In this exercise we examine 8 crystals that contain hafnium. The table reports their transverse speed of sound, elastic constant C33 and bulk modulus, each calculated with PET-OMat-S as implemented in UPET.

| crystal | structure | transverse speed of sound (km/s) | C33 (GPa) | bulk modulus (GPa) |
|---|---|---|---|---|
| HfZnPd6 | P4/mmm | 2.150 | 183 | 155.71 |
| Sc3HfRu8 | R3m | 2.292 | 303 | 199.52 |
| Sr2HfCrO6 | P4/mmm | 3.800 | 334 | 157.26 |
| Zr2Hf2N3 | R3m | 3.061 | 369 | 193.92 |
| ZrHfGe2O8 | P422 | 3.268 | 441 | 219.90 |
| Hf2RuN3 | I4/mmm | 3.067 | 453 | 245.00 |
| ZrHf4C5 | I4/mmm | 3.813 | 482 | 231.49 |
| HfMoN2 | P-6 | 3.527 | 543 | 273.80 |

On the whole, crystals with a higher transverse speed of sound also have a higher elastic constant C33. The tendency does not hold in every case. Compare Sr2HfCrO6 and Hf2RuN3: the former has the higher transverse speed of sound (3.800 km/s against 3.067 km/s), but its elastic constant C33 is lower (334 GPa against 453 GPa).